**Density, volume per atom and minimum direct gap in crystals of two elements, calculated values**

The table lists the density, volume per atom and minimum direct gap of 13 crystals of two elements, calculated with HSE06+D3(BJ) in VASP. Mean atomic masses come from the chemical formulas, not from the calculations.

| crystal | structure | density (g/cm³) | mean atomic mass (u) | volume per atom (Å³) | minimum direct gap (eV) |
|---|---|---|---|---|---|
| InSe | R3m | 5.73 | 97 | 28.1 | 1.15 |
| CdSe | wurtzite | 5.72 | 96 | 27.8 | 1.67 |
| CdSe | zinc blende | 5.73 | 96 | 27.7 | 1.61 |
| InS | R3m | 4.83 | 73 | 25.2 | 1.70 |
| HgS | P3_221 | 8.42 | 116 | 22.9 | 2.14 |
| CdSe | NiAs type | 7.16 | 96 | 22.2 | 1.09 |
| SnS2 | P6_3mc | 4.66 | 61 | 21.7 | 2.38 |
| ZnS | P6_222 | 4.69 | 49 | 17.3 | 3.12 |
| WO2 | R3m | 10.86 | 72 | 11.0 | 2.34 |
| TiO2 | R3m | 4.09 | 27 | 10.8 | 2.73 |
| MoO2 | R3m | 6.55 | 43 | 10.8 | 2.28 |
| CrO2 | R3m | 5.02 | 28 | 9.3 | 2.07 |
| SiO2 | CdI2 type | 3.65 | 20 | 9.1 | 8.85 |

Of the crystals listed, InSe has the largest volume per atom, at 28.1 Å³, and SiO2 the smallest, at 9.1 Å³. A higher mean atomic mass mostly goes with a larger volume per atom. Compared with CdSe (wurtzite), HgS has the higher mean atomic mass (116 u against 96 u) and still the smaller volume per atom (22.9 Å³ against 27.8 Å³). Likewise, CdSe (NiAs type) does not follow the tendency relative to InS. Its mean atomic mass is higher (96 u against 73 u), and its volume per atom is nevertheless smaller (22.2 Å³ against 25.2 Å³). For InS and WO2, the mean atomic mass is close, at 73 u and 72 u. The volume per atom, at 25.2 Å³ and 11.0 Å³, is not. With one element replaced by the next in its group, the volume per atom grows each time: CrO2 9.3 Å³, MoO2 10.8 Å³, WO2 11.0 Å³.